Density, Fermi velocity, mean nearest-neighbour distance and density of states near the Fermi level of crystals that contain indium

Below you will find 18 crystals that contain indium, each with its density, Fermi velocity, mean nearest-neighbour distance and density of states near the Fermi level as calculated in GPAW with LDA.

| crystal | structure | density (g/cm³) | mean Fermi velocity (×10⁵ m/s) | mean nearest-neighbour distance (Å) | DOS within 0.2 eV of the Fermi level (states/eV per atom) |
|---|---|---|---|---|---|
| Li2InAg | F-43m | 6.043 | 10.56 | 2.764 | 0.308 |
| YInCu2 | Heusler | 8.189 | 6.69 | 2.793 | 0.330 |
| InAuSn2 | P-3m1 | 9.230 | 9.36 | 2.836 | 0.351 |
| MgIn2 | I4/mmm | 6.276 | 11.22 | 3.095 | 0.426 |
| LiInAuSn | F-43m | 9.414 | 8.76 | 2.926 | 0.437 |
| In3Sb | Pmm2 | 7.705 | 7.79 | 3.100 | 0.463 |
| InCuTe2 | P4/mmm | 7.615 | 7.45 | 2.848 | 0.464 |
| ScInPd2 | Heusler | 9.378 | 6.43 | 2.778 | 0.483 |
| InP | rock salt | 6.115 | 7.84 | 2.705 | 0.511 |
| MgInNi2 | Heusler | 7.838 | 6.08 | 2.604 | 0.553 |
| InSb | CsCl type | 7.822 | 11.45 | 3.195 | 0.569 |
| ScInNi2 | Heusler | 8.098 | 5.02 | 2.643 | 0.586 |
| InRh | CsCl type | 11.404 | 4.00 | 2.741 | 0.620 |
| InGe | zinc blende | 5.676 | 7.28 | 2.611 | 0.634 |
| Hf2InAg | P4mm | 12.299 | 3.59 | 2.926 | 0.661 |
| InCoCuAu | F-43m | 12.813 | 4.48 | 2.634 | 0.684 |
| ZrInNi2 | Heusler | 9.198 | 3.44 | 2.667 | 0.775 |
| HfInRh2 | Heusler | 12.906 | 3.40 | 2.753 | 0.831 |

There is a tendency for a higher Fermi velocity to go with a lower density of states near the Fermi level. It is a tendency, not a strict rule. The tendency does not hold for InSb and YInCu2. Although InSb has a higher Fermi velocity (11.45 ×10⁵ m/s against 6.69 ×10⁵ m/s), its density of states near the Fermi level (0.569 states/eV per atom) is higher than that of YInCu2 (0.330 states/eV per atom). HfInRh2 has the highest density of states near the Fermi level in the table, at 0.831 states/eV per atom. The lowest density of states near the Fermi level belongs to Li2InAg, at 0.308 states/eV per atom.